We calculate the maximum shift of a host atom and maximum gap near the Fermi level of 7 selenium vacancies with rev-vdW-DF2, using VASP, and collect the results in the table below.

```
crystal,crystal structure,defect,max. shift of a host atom (Å),max. gap near the Fermi level (eV)
BiSb3Te3Se3,R3m,"Se vacancy (next to 3 Sb), cell of 29 atoms",0.11,0.278
GeSe,R3m,"Se vacancy, cell of 31 atoms",0.70,0.503
SiSe2,Ibam,"Se vacancy, +1.5% biaxial strain in the (100) plane, cell of 35 atoms",0.39,1.479
CdPbSe2,P3m1,"Se vacancy (site 2 of 4), cell of 31 atoms",0.55,0.524
Bi2SeO5,Aem2,"Se vacancy, cell of 31 atoms",1.06,1.489
W2SeS3,P3m1,"Se vacancy, cell of 23 atoms",0.08,0.491
WMoTeSe3,P3m1,"Se vacancy (site 6 of 6), cell of 35 atoms",0.09,0.461
```

In general, a larger maximum gap near the Fermi level goes with a larger maximum shift of a host atom in this table. The tendency breaks for the Se vacancy in SiSe2 and the Se vacancy in GeSe. With 1.479 eV against 0.503 eV, the maximum gap near the Fermi level of the Se vacancy in SiSe2 is larger, yet its maximum shift of a host atom (0.39 Å) is smaller than that of the Se vacancy in GeSe (0.70 Å). With maximum gaps near the Fermi level of 1.479 eV and 1.489 eV, the Se vacancy in SiSe2 and the Se vacancy in Bi2SeO5 are close in maximum gap near the Fermi level, yet their maximum shifts of a host atom (0.39 Å against 1.06 Å) are clearly apart. The Se vacancy in Bi2SeO5 has the largest maximum gap near the Fermi level in the table, 1.489 eV, and the Se vacancy in BiSb3Te3Se3 has the smallest, 0.278 eV.